# Formation energy, mean nearest-neighbour distance and density of crystals of space group Pmmn

For 7 crystals of space group Pmmn, we calculate the formation energy, mean nearest-neighbour distance and density with MACE-MPA-0, running the calculations in MACE, and collect the results in the table below. The formula alone fixes the mean atomic mass, so this column is not a computed result.

| crystal | formation energy (eV/atom) | mean nearest-neighbour distance (Å) | mean atomic mass (u) | density (g/cm³) |
|---|---|---|---|---|
| CaTi2O5 | -3.282 | 1.8948 | 27 | 3.31 |
| ZrTiSe4 | -1.106 | 2.5669 | 76 | 4.17 |
| LiNb2O5 | -2.557 | 1.9387 | 34 | 4.39 |
| CaCu2O3 | -1.501 | 1.9446 | 36 | 4.65 |
| Al2RuN3 | -0.555 | 2.0121 | 33 | 6.17 |
| ZrTiN2 | -1.707 | 2.1667 | 42 | 6.31 |
| TiNb | 0.103 | 2.7112 | 70 | 6.61 |

The highest formation energy belongs to TiNb (0.103 eV/atom) and the lowest to CaTi2O5 (-3.282 eV/atom). Where the mean nearest-neighbour distance is larger, the formation energy tends to be higher too. With a mean nearest-neighbour distance of 2.5669 Å, ZrTiSe4 outranks Al2RuN3 at 2.0121 Å. Its formation energy, however, comes out lower: -1.106 eV/atom for ZrTiSe4 against -0.555 eV/atom for Al2RuN3. On average, the formation energy comes to -2.447 eV/atom for the 3 crystals that contain oxygen and to -0.816 eV/atom for the rest.